For 14 crystals with the Heusler structure, maximum atomic spin moments were computed at the r2SCAN level with GPAW, as listed below. Before the calculations, each structure was relaxed using PBE. The mean atomic mass is derived from the composition alone, not from the calculations.

```
crystal  max. spin moment of an atom (μB)  mean atomic mass (u)
FeCo2Ge                             3.099                  61.6
FeCo2Si                             3.089                  50.4
MnTlNi2                             3.876                  94.2
Mn2AlW                              2.789                  80.2
Zn2RhRu                             0.987                  83.7
AlFeCo2                             2.930                  50.2
MnGaNi2                             3.659                  60.5
MnGaCo2                             2.953                  60.6
MnCo2Ge                             3.179                  61.4
MnInNi2                             3.812                  71.8
MnCo2Si                             3.095                  50.2
NbMn2Al                             2.634                  57.4
InNi2Re                             1.258                 104.6
MnNi2Sn                             3.805                  72.8
```

The maximum atomic spin moment is largest for MnTlNi2 at 3.876 μB and smallest for Zn2RhRu at 0.987 μB. Mean atomic mass and maximum atomic spin moment look unrelated across these entries.